The following table gives distance to the site's neighbours, density of states near the Fermi level and maximum atomic spin moment for 9 point defects in crystals that contain iron. Each value is a calculated one. The method is PBE, and the program is Quantum ESPRESSO 7.5.

| crystal | crystal structure | defect | mean distance to neighbours (Å) | DOS within 0.4 eV of the Fermi level (states/eV per atom) | max. spin moment of an atom (μB) |
|---|---|---|---|---|---|
| TiFe | CsCl type | 25% Co | 2.5630 | 0.6 | 0.76 |
| FeCoSi | P-3m1 | 25% Ga, −1.2% biaxial strain in the (0001) plane | 2.6017 | 0.6 | 2.79 |
| FeRu2Si | Heusler | Au-doped, cell of 32 atoms | 2.6500 | 0.7 | 3.08 |
| LaFeSi | P4/nmm | Mn-doped, cell of 24 atoms | 2.4048 | 0.9 | 2.14 |
| FeBr2 | – | 25% Cu, sheet | 2.6385 | 0.9 | 3.58 |
| FeNiPt | P3m1 | 25% Co, −1% biaxial strain in the (0001) plane | 2.6106 | 0.9 | 2.92 |
| Fe2As | P4/nmm | 25% Ge | 2.5068 | 0.9 | 2.51 |
| AlFe3 | Fm-3m | Mo-doped, cell of 32 atoms | 2.5123 | 1.0 | 2.51 |
| Mn2FeCo | P4mm | 25% Ni | 2.4804 | 1.1 | 2.67 |

In this table, the distance to the site's neighbours of Au-doped FeRu2Si is the largest, at 2.6500 Å. That of Mn-doped LaFeSi is the smallest, at 2.4048 Å. Crystals with a larger maximum atomic spin moment mostly have a larger distance to the site's neighbours as well. Mn2FeCo with 25% Ni and TiFe with 25% Co break the pattern. The maximum atomic spin moment is 2.67 μB for Mn2FeCo with 25% Ni and 0.76 μB for TiFe with 25% Co. The distance to the site's neighbours is 2.4804 Å for Mn2FeCo with 25% Ni and 2.5630 Å for TiFe with 25% Co, so that of Mn2FeCo with 25% Ni is smaller.